The table below lists the density, formation energy and mean nearest-neighbour distance of 9 crystals of space group Pm that contain sulfur. I calculate all values with MACE-MPA-0+D3(BJ) in MACE.

| crystal | density (g/cm³) | formation energy (eV/atom) | mean nearest-neighbour distance (Å) |
|---|---|---|---|
| Bi4Sb4Te5SeS6 | 6.565 | -0.3307 | 2.894 |
| Bi4Sb4TeSe5S6 | 6.383 | -0.3767 | 2.822 |
| Cd2Hg6Te6SeS | 7.212 | -0.1876 | 2.716 |
| Sn2Se3S | 5.650 | -0.4442 | 2.655 |
| HfSn3Se3S5 | 5.570 | -0.7578 | 2.597 |
| GaInSeS | 4.724 | -0.5914 | 2.485 |
| AlInSeS | 4.089 | -0.6365 | 2.474 |
| AlGa3In4Se4S4 | 4.566 | -0.6117 | 2.474 |
| Zn4CdHgS6 | 4.963 | -0.7096 | 2.364 |

The mean nearest-neighbour distance and the density mostly go together. A larger mean nearest-neighbour distance usually comes with a higher density. Against this tendency, AlInSeS has a larger mean nearest-neighbour distance than Zn4CdHgS6 (2.474 Å against 2.364 Å) and yet a lower density (4.089 g/cm³ against 4.963 g/cm³). The mean nearest-neighbour distance is largest for Bi4Sb4Te5SeS6, at 2.894 Å, and smallest for Zn4CdHgS6, at 2.364 Å.

This kind of calculation leaves open whether each of these crystals can be made, and a few of them exist only on paper.